**Calculated work function and density of states near the Fermi level of films with (010) faces**

Each of the 10 films with (010) faces in the table was calculated with RPBE in SIESTA, and the columns give the resulting work function and density of states near the Fermi level. The crystal structures were relaxed beforehand with a different method, PBEsol.

```
crystal        crystal structure    film  work function (eV)  DOS within 0.2 eV of the Fermi level (states/eV per atom)
PtGe2(010)                  Pnnm  12.4 Å                 4.3                                                       0.42
HfTi2CN2(010)               Imm2   8.7 Å                 2.6                                                       0.28
TiVO4(010)                  Cmmm  13.0 Å                 5.2                                                       0.36
Fe2Co(010)                  Fmmm   9.9 Å                 4.5                                                       0.72
WMoSi3Ge(010)               Amm2   4.6 Å                 4.2                                                       0.62
Ti3SeS2(010)                  Cm   9.8 Å                 3.2                                                       0.73
Si2GeC(010)                   Cm   5.1 Å                 4.8                                                       0.39
CoNiSi2(010)              Pmn2_1   5.2 Å                 4.7                                                       1.00
W3Mo2(010)                  Fmmm   4.4 Å                 4.1                                                       1.04
W2C(010)                    Pbcn   6.0 Å                 3.8                                                       0.63
```

The density of states near the Fermi level does not follow the work function in any clear way here.